### Calculated formation energy, density and mean nearest-neighbour distance of crystals that contain antimony

Below are 10 crystals that contain antimony with their formation energy, density and mean nearest-neighbour distance. All values were calculated with LDA using SIESTA 5.4.2.

```
crystal        structure  formation energy (eV/atom)  density (g/cm³)  mean nearest-neighbour distance (Å)
Bi3Sb3Te6SeS2         Cm                     −0.2878            7.175                                2.965
BSbAs2             P-3m1                      0.2654            6.197                                2.314
Sb4Te2Se3S            Pm                     −0.2624            6.114                                2.894
In5Sb4N              R3m                      0.0915            5.941                                2.608
ScSbTe2S             R3m                     −0.8815            5.755                                2.798
Ga2InSb3            P3m1                     −0.0889            5.697                                2.660
BSbAsN               R3m                     −0.0521            5.524                                2.156
Ga2SbAs             P3m1                     −0.1802            5.513                                2.507
Ga4SbAs3             R3m                     −0.2538            5.433                                2.464
AlBSb2               R3m                      0.2953            5.036                                2.378
```

In most cases, the crystals with a higher formation energy show a smaller mean nearest-neighbour distance. Compare In5Sb4N with Ga4SbAs3. Although the formation energy of In5Sb4N is higher (0.0915 eV/atom against −0.2538 eV/atom), its mean nearest-neighbour distance is larger, at 2.608 Å against 2.464 Å. AlBSb2 breaks the pattern too when set against BSbAsN. Its formation energy is higher (0.2953 eV/atom compared with −0.0521 eV/atom), but the mean nearest-neighbour distance of AlBSb2 (2.378 Å) is larger than that of BSbAsN (2.156 Å). The 3 crystals that contain sulfur have a mean formation energy of −0.4772 eV/atom, the others one of 0.0110 eV/atom. The formation energy ranges from −0.8815 eV/atom for ScSbTe2S up to 0.2953 eV/atom for AlBSb2.